## Point defects in crystals that contain gold: substitution energy and change in volume per atom

We calculated the substitution energy and change in volume per atom of 12 point defects in crystals that contain gold. The method was PBEsol, and the program was VASP.

| crystal | crystal structure | defect | substitution energy (eV) | change in volume (%) |
|---|---|---|---|---|
| ScAuO2 | R-3m | Pb-doped, cell of 28 atoms | 7.461 | 4.30 |
| Na3AuS2 | R-3c | Zn-doped, cell of 24 atoms | 1.510 | 1.74 |
| Au2P3 | C2/m | Se-doped, cell of 30 atoms | 1.144 | 1.44 |
| LaAu2Si2 | I4/mmm | In-doped, −1% biaxial strain in the (001) plane, cell of 25 atoms | 0.686 | 1.53 |
| AuPd | R-3m | Pt-doped, −0.5% biaxial strain in the (0001) plane, cell of 32 atoms | 0.377 | -0.15 |
| CuAuSb2 | P-3m1 | Ag-doped, cell of 36 atoms | 0.309 | 1.16 |
| BaAu5 | P6/mmm | Ca-doped, cell of 36 atoms | 0.246 | -1.20 |
| Li2CdAu | Heusler | Ag-doped, cell of 32 atoms | 0.175 | -0.81 |
| AuPd2Sn2 | P3m1 | In-doped, cell of 30 atoms | -0.026 | -0.26 |
| AgAu | R-3m | In-doped, cell of 32 atoms | -0.258 | 0.68 |
| CdAuSn2 | P-3m1 | Mg-doped, cell of 36 atoms | -0.567 | -0.26 |
| InAg9AuSn | Pm | Mg-doped, cell of 24 atoms | -0.735 | 0.37 |

The change in volume per atom ranges from -1.20 % for Ca-doped BaAu5 to 4.30 % for Pb-doped ScAuO2. The change in volume per atom and the substitution energy tend to rise together. A larger change in volume per atom usually comes with a higher substitution energy. Compare Mg-doped InAg9AuSn and Ca-doped BaAu5: change in volume per atom 0.37 % and -1.20 %, substitution energy -0.735 eV and 0.246 eV. Here the crystal with the larger change in volume per atom has the lower substitution energy, against the trend.

The defects are neutral. Their energies are for atoms exchanged with the pure elements.